The table lists the ionisation energy, electron affinity and band gap of 6 films that contain platinum. All values were calculated with r2SCAN in GPAW.

```
crystal         crystal structure    film  ionisation energy (eV)  electron affinity (eV)  band gap (eV)
Na2PtH6(110)                Fm-3m   7.7 Å                     6.5                   2.322          4.147
Cs2PtBr6(110)               Fm-3m   7.5 Å                     6.7                   4.792          1.881
K2PtBr6(111)                Fm-3m  12.2 Å                     6.5                   4.981          1.558
Cs2PtC2(11-20)              P-3m1  11.5 Å                     1.8                   0.722          1.122
PtS(101)                 P4_2/mmc  15.1 Å                     5.6                   4.964          0.671
PtSnSe(001)                 P2_13   9.5 Å                     5.2                   4.644          0.602
```

The band gap ranges from 0.602 eV for PtSnSe(001) to 4.147 eV for Na2PtH6(110). In most cases, a higher ionisation energy goes with a larger band gap. The trend does not hold for Cs2PtBr6(110) relative to Na2PtH6(110). The ionisation energy is higher for Cs2PtBr6(110) (6.7 eV) than for Na2PtH6(110) (6.5 eV). The band gap of Cs2PtBr6(110) (1.881 eV) is nonetheless smaller than that of Na2PtH6(110) (4.147 eV).